### Table of volume per atom and maximum atomic spin moment for crystals of space group Ibam

None of the values in this table are measured. The volume per atom and maximum atomic spin moment of these 12 crystals of space group Ibam come from PBE calculations carried out in VASP. The mean atomic mass follows from the formula of each crystal and was not calculated.

| crystal | volume per atom (Å³) | mean atomic mass (u) | max. spin moment of an atom (μB) |
|---|---|---|---|
| Sr2Mn3P4 | 18.82 | 51.55 | 1.78 |
| La2Mn2RhSi5 | 17.30 | 63.10 | 2.19 |
| Y2CoC4 | 12.97 | 40.68 | 0.32 |
| Hf2Ti2Fe2Ge5 | 15.72 | 84.32 | 2.16 |
| Rb2MnS2 | 30.51 | 58.00 | 4.22 |
| Rb2MnSe2 | 34.29 | 76.76 | 4.24 |
| V2CrFe2Si3 | 12.10 | 43.73 | 1.63 |
| Nb4Cr2Ga5 | 15.66 | 74.93 | 0.00 |
| Rb2MnTe2 | 41.02 | 96.21 | 4.22 |
| V2Cr4Si5 | 12.30 | 40.94 | 0.51 |
| Nb4V2Ge5 | 15.88 | 76.06 | 0.00 |
| V4Co2Si5 | 12.35 | 42.01 | 0.24 |

Going down a group in Rb2MnS2 4.22 μB, Rb2MnSe2 4.24 μB, Rb2MnTe2 4.22 μB does not give a steady trend in the maximum atomic spin moment. In most cases, going to a crystal with a larger maximum atomic spin moment also brings a larger volume per atom.

V2CrFe2Si3 and Nb4V2Ge5 run against this: V2CrFe2Si3 has the larger maximum atomic spin moment (1.63 μB against 0.00 μB), yet its volume per atom is smaller (12.10 Å³ against 15.88 Å³). Averaged over the 3 crystals that contain rubidium, the maximum atomic spin moment is 4.23 μB, compared with 0.98 μB for the remaining ones.